Each row gives transverse speed of sound, estimated Vickers hardness and Poisson's ratio for one of 9 crystals that contain nitrogen. The numbers were calculated with PET-OMat-S, using UPET.

| crystal | structure | transverse speed of sound (km/s) | estimated Vickers hardness (GPa) | Poisson's ratio |
|---|---|---|---|---|
| GaIn2As2N | Cm | 2.4 | 5.1 | 0.288 |
| Ga4In2As3N3 | Cm | 2.7 | 6.2 | 0.285 |
| AlIn7AsN7 | Pm | 2.7 | 6.8 | 0.315 |
| GaInBN3 | Imm2 | 3.4 | 10.8 | 0.333 |
| InAlN2 | P3m1 | 3.7 | 11.1 | 0.287 |
| Al2GaAsN2 | P3m1 | 3.8 | 9.2 | 0.274 |
| InAlN2 | P-4m2 | 3.9 | 12.1 | 0.276 |
| Al3Ga3P2N4 | Cm | 4.5 | 12.4 | 0.243 |
| B4P3N | P-43m | 7.6 | 26.6 | 0.126 |

On the whole, the transverse speed of sound is lower in crystals whose Poisson's ratio is higher. GaInBN3 and GaIn2As2N go against this tendency. GaInBN3 has the higher Poisson's ratio (0.333 against 0.288), but its transverse speed of sound is higher (3.4 km/s against 2.4 km/s). 6 crystals in the table contain indium. Their mean Poisson's ratio is 0.297, compared with 0.214 for the remaining ones. Of all entries, GaInBN3 has the highest Poisson's ratio, 0.333. B4P3N has the lowest one, 0.126. Not every crystal here is known to be makeable. Calculations like these cannot settle that. Some exist only on paper.